The following table covers 19 crystals that contain gallium. It shows their calculated mean nearest-neighbour distance and formation energy, obtained with PET-OMat-S in UPET. Unlike the other columns, the mean atomic mass was not computed. It is simply read off from the formula.

| crystal | mean nearest-neighbour distance (Å) | formation energy (eV/atom) | mean atomic mass (u) |
|---|---|---|---|
| Ga2Tl2Te3Se (Cmmm) | 2.806 | -0.4236 | 126.25 |
| GaSn3 (Fm-3m) | 3.231 | 0.0621 | 106.46 |
| GaCuAg5Sn (Amm2) | 2.878 | 0.0228 | 98.92 |
| GaSb (I-4m2) | 2.906 | 0.0334 | 95.74 |
| Nb3Ga (Pm-3n) | 2.673 | -0.1715 | 87.11 |
| GaInSbP (Pm) | 2.544 | -0.1579 | 84.32 |
| AlGa3In2SbAs5 (Cm) | 2.547 | -0.2420 | 80.18 |
| Zn2GaAgSe4 (I-42m) | 2.489 | -0.5743 | 78.03 |
| AlGa4InAs6 (P3m1) | 2.507 | -0.3206 | 72.52 |
| Al3Ga3In2As8 (C2) | 2.505 | -0.3437 | 69.95 |
| Ga2HgS4 (I-4) | 2.352 | -0.5455 | 66.90 |
| GaCo (R-3m) | 2.501 | -0.0909 | 64.33 |
| GaAlAs2 (Cm) | 2.482 | -0.4014 | 61.64 |
| Al3GaSbAs2P (Cm) | 2.472 | -0.3630 | 56.66 |
| Al3Ga5C6 (Pm) | 2.001 | 0.2787 | 35.83 |
| Sc6GaInN8 (Immm) | 2.233 | -1.4123 | 35.40 |
| Na4Li2ZnGa2 (Cm) | 2.801 | -0.0287 | 34.52 |
| Sc5Ga2N7 (R-3m) | 2.219 | -1.4020 | 33.02 |
| Sc4GaN5 (R3m) | 2.071 | -1.4010 | 31.96 |

For most crystals here, the mean nearest-neighbour distance and the mean atomic mass change in the same direction. A larger mean nearest-neighbour distance usually comes with a higher mean atomic mass. The tendency does not hold everywhere. Take Na4Li2ZnGa2 and Zn2GaAgSe4. The mean nearest-neighbour distance of Na4Li2ZnGa2 is 2.801 Å and that of Zn2GaAgSe4 is 2.489 Å, so Na4Li2ZnGa2 has the larger mean nearest-neighbour distance. Even so, the mean atomic mass of Na4Li2ZnGa2 is lower than that of Zn2GaAgSe4, 34.52 u compared with 78.03 u.